VASP was used to calculate the net spin moment per atom and density of 10 crystals that contain bismuth with PBEsol, and the results were entered in the table.

| crystal | structure | net moment per atom (μB) | density (g/cm³) |
|---|---|---|---|
| Sr2FeBiO6 | P4/mmm | 0.362 | 6.59 |
| LaScFeBiO6 | R3 | 0.500 | 7.08 |
| ScFe2BiO6 | P4/mmm | 0.505 | 7.37 |
| Mn2BiSbO6 | R3 | 0.800 | 7.39 |
| TiFeRuBiO6 | R3 | 0.499 | 7.43 |
| VBiTe4 | C2/m | 0.215 | 7.57 |
| BaFe2BiP | I4mm | 0.058 | 7.85 |
| Cu3BiO4 | I-42m | 0.052 | 8.34 |
| Mn2Cu2BiAs | P4mm | 1.307 | 8.88 |
| AlFe2Bi3O9 | Cmmm | 0.401 | 9.19 |

Of the crystals listed, AlFe2Bi3O9 had the highest density, 9.19 g/cm³, and Sr2FeBiO6 had the lowest density, 6.59 g/cm³. The net spin moment per atom of a crystal here gave no useful indication of its density.